**Bulk modulus and mean nearest-neighbour distance across crystals of space group R3m**

For 10 crystals of space group R3m, the table gives bulk modulus and mean nearest-neighbour distance. Everything in it was computed with PET-OMAD-S in UPET.

```
crystal       bulk modulus (GPa)  mean nearest-neighbour distance (Å)
MgTe                          38                                2.786
Zn6HgTe7                      47                                2.641
TaMoCN                       288                                2.130
GePb5C4                       72                                2.332
Zn2Hg3Te3Se2                  46                                2.622
Si7Sn3                        67                                2.415
Li3Zr2Ir3B                   143                                2.217
Ge4Te3Se                      40                                2.717
ZrHf2N4                      213                                2.103
Hf4SeS7                       44                                2.540
```

Broadly, the crystals with a larger mean nearest-neighbour distance are the ones with a lower bulk modulus, though there are exceptions. One exception is Zn6HgTe7 compared with Hf4SeS7: the mean nearest-neighbour distance of Zn6HgTe7 is larger (2.641 Å against 2.540 Å), but its bulk modulus is higher, at 47 GPa against 44 GPa. TaMoCN has the highest bulk modulus in the table (288 GPa), and MgTe has the lowest bulk modulus (38 GPa).